For this report, the mean nearest-neighbour distance, surface energy and work function of 15 films that contain gold were calculated with PBEsol using VASP, and the results are collected in the following table.

```
crystal	crystal structure	film	mean nearest-neighbour distance (Å)	surface energy (J/m²)	work function (eV)
CdAuSn2(10-10)	P-3m1	3.9 Å	2.78	0.5	4.38
AuSn3(110)	P4/mmm	8.4 Å	2.81	0.5	4.36
InAu2Sb(100)	Pmmn	6.6 Å	2.76	0.8	4.60
InAu3(100)	Pmmn	4.7 Å	2.90	0.8	4.75
CuAgAuSn(11-20)	P3m1	6.3 Å	2.57	0.8	4.40
AgAuSn(100)	I4mm	5.5 Å	2.82	0.8	4.37
CdAu(11-20)	R-3m	7.5 Å	2.83	0.9	4.46
LaAu3(0001)	P6_3/mmc	7.1 Å	2.92	1.1	3.74
Ag6Au(11-20)	R-3	7.6 Å	2.77	1.2	4.24
LuAu(110)	CsCl type	12.3 Å	2.95	1.2	3.62
Ag3Au(11-20)	R-3m	4.3 Å	2.80	1.2	4.64
Al5Cu4Au(010)	Cm	8.2 Å	2.48	1.4	4.78
MnAu4(110)	I4/m	9.1 Å	2.74	1.4	4.97
Au3Pd2(100)	C2/m	8.1 Å	2.74	1.6	5.15
Hf2Au(001)	I4/mmm	11.6 Å	2.91	2.9	4.12
```

The mean nearest-neighbour distance ranges from 2.48 Å for Al5Cu4Au(010), which has the smallest mean nearest-neighbour distance, up to 2.95 Å for LuAu(110), which has the largest mean nearest-neighbour distance. The mean nearest-neighbour distance and the work function appear to be inversely linked, since a larger mean nearest-neighbour distance generally comes with a smaller work function in this set. Not all crystals fit this pattern, as the case of InAu3(100) and Ag6Au(11-20) shows: the mean nearest-neighbour distance of InAu3(100) is larger (2.90 Å against 2.77 Å), while its work function is larger (4.75 eV against 4.24 eV).